Minimum direct gaps of crystals that contain indium

Below are minimum direct gaps of 17 crystals that contain indium. None of the values is measured. They were computed in VASP with HSEsol. The geometries are PBEsol-relaxed. Mean atomic mass comes from the chemical formula, not from the calculations.

```
crystal            mean atomic mass (u)  minimum direct gap (eV)
TaInO4 (P2/c)                        60                     5.40
ScInO3 (C2/m)                        42                     4.54
NbInO4 (Cmmm)                        45                     3.50
InGaZnO4 (R3m)                       45                     2.90
Al2GaInN4 (Pm)                       37                     2.85
Y2ScInN4 (R3m)                       49                     2.50
InBN2 (P-4m2)                        38                     2.00
AlIn3P4 (P3m1)                       62                     1.88
YSc2InN4 (I-4m2)                     44                     1.76
GaIn2N3 (Immm)                       57                     1.56
GaIn2AsP2 (Imm2)                     73                     1.31
AlInSbP (Pmm2)                       74                     0.87
In2AsP (Pmn2_1)                      84                     0.83
AlIn4As5 (Cm)                        86                     0.77
In6S7 (P2_1/m)                       70                     0.60
GaIn2As3 (Cc)                        87                     0.60
GaIn3Sb3As (Pmm2)                   107                     0.25
```

Sorting by minimum direct gap roughly reverses the order by mean atomic mass. The crystals with a larger minimum direct gap mostly show a lower mean atomic mass. The trend fails for TaInO4 and InBN2. By minimum direct gap, TaInO4 is ahead: 5.40 eV against 2.00 eV. By mean atomic mass, the result is higher for TaInO4: 60 u against 38 u. TaInO4 has the largest minimum direct gap in the table: 5.40 eV. GaIn3Sb3As has the smallest: 0.25 eV.